Computed values for films that contain aluminium: work function and density of states near the Fermi level

For 7 films that contain aluminium, the work function and density of states near the Fermi level were calculated with LDA, using GPAW 26.7.0, and are collected in the table below. The geometry of each crystal was taken from a previous relaxation with PBEsol.

```
crystal           crystal structure                     film  work function (eV)  DOS within 0.2 eV of the Fermi level (states/eV per atom)
Al2NiRh(110)                 P4/mmm                   10.4 Å                 5.0                                                       0.47
LaCeAl6(111)                      –  10 Å, La at the surface                 3.3                                                       0.93
AlPt2Si(110)                      –   9 Å, Si at the surface                 5.2                                                       0.41
CeAl3(111)                        –  10 Å, Ce at the surface                 3.6                                                       1.44
YAl(110)                  CsCl type                    7.6 Å                 3.9                                                       1.11
Zr5Hf3Al2(11-20)                  –   8 Å, Al at the surface                 3.7                                                       1.30
Al3Rh(110)                   P4/mmm                   10.1 Å                 4.7                                                       0.59
```

On the whole, the density of states near the Fermi level and the work function move in opposite directions: where the density of states near the Fermi level is higher, the work function is mostly smaller. An exception can be seen in Zr5Hf3Al2(11-20) and LaCeAl6(111). With a density of states near the Fermi level of 1.30 states/eV per atom against 0.93 states/eV per atom, Zr5Hf3Al2(11-20) has the higher density of states near the Fermi level, and still its work function is larger: 3.7 eV against 3.3 eV for LaCeAl6(111). No crystal in the table has a work function above that of AlPt2Si(110), which is 5.2 eV, and none has one below that of LaCeAl6(111), which is 3.3 eV.